Calculated electron affinity and minimum direct gap of sheets that contain selenium

We computed the electron affinity and minimum direct gap of 16 sheets that contain selenium with rev-vdW-DF2 in CP2K. The values are listed below. We did not relax the structures again. They had already been relaxed with PBE+D3(BJ).

```
crystal             form  electron affinity (eV)  minimum direct gap (eV)
WSe2            4 layers                     4.0                     1.61
MoSe2       single layer                     3.9                     1.57
PtSe2       single layer                     4.4                     1.56
WMoSe4      single layer                     3.7                     1.55
HfSe2           2 layers                     5.2                     1.44
W2Se3S          2 layers                     4.1                     1.37
Pt2SnSe6    single layer                     4.5                     1.35
PtSnSe4     single layer                     4.8                     1.28
Bi5SbTe8Se  single layer                     4.4                     1.18
BiSbTe2Se   single layer                     4.4                     1.12
In3Se2S         2 layers                     4.8                     1.11
InSe            2 layers                     4.8                     1.08
Pt3SnSe6S2      2 layers                     4.8                     0.91
As2Se3          4 layers                     4.6                     0.72
PtSeS           3 layers                     4.9                     0.61
ZrSe3       single layer                     5.2                     0.51
```

In most cases, a larger electron affinity goes together with a smaller minimum direct gap. The trend does not hold for HfSe2 and As2Se3. Although HfSe2 has the larger electron affinity of the two (5.2 eV against 4.6 eV), its minimum direct gap is larger than that of As2Se3 (1.44 eV against 0.72 eV). The minimum direct gap is largest for WSe2 (1.61 eV) and smallest for ZrSe3 (0.51 eV). For the 3 crystals that contain tungsten, the mean minimum direct gap comes to 1.51 eV. The other crystals give a mean of 1.11 eV.